# Gap between filled and empty levels, maximum shift of a host atom and outward shift of the neighbours of point defects in crystals that contain fluorine

For 6 point defects in crystals that contain fluorine, we calculated the gap between filled and empty levels, maximum shift of a host atom and outward shift of the neighbours with r2SCAN+D3(BJ)-ATM in the unnamed code, and the results are collected in the table below.

```
crystal	crystal structure	defect	gap between filled and empty levels (eV)	max. shift of a host atom (Å)	mean outward shift of neighbours (Å)
SrZnSbF	P4/nmm	Sr vacancy, cell of 31 atoms	0.00	0.26	0.254
CaF2	fluorite	F vacancy, cell of 23 atoms	1.09	0.01	0.013
HfSF2	P4/mmm	F vacancy, cell of 31 atoms	1.02	0.14	-0.064
CuGeF6	P-1	Cu-on-Ge antisite, cell of 32 atoms	0.00	0.28	0.113
BaCdPF	P4/nmm	F vacancy, cell of 31 atoms	0.00	0.10	0.103
RbCaF3	cubic perovskite	F vacancy, cell of 39 atoms	1.10	0.12	-0.018
```

Across the table, gap between filled and empty levels and outward shift of the neighbours broadly move in opposite directions. Exceptions do occur. The F vacancy in CaF2 has a larger gap between filled and empty levels than the F vacancy in HfSF2 (1.09 eV against 1.02 eV), yet its outward shift of the neighbours is larger (0.013 Å against -0.064 Å).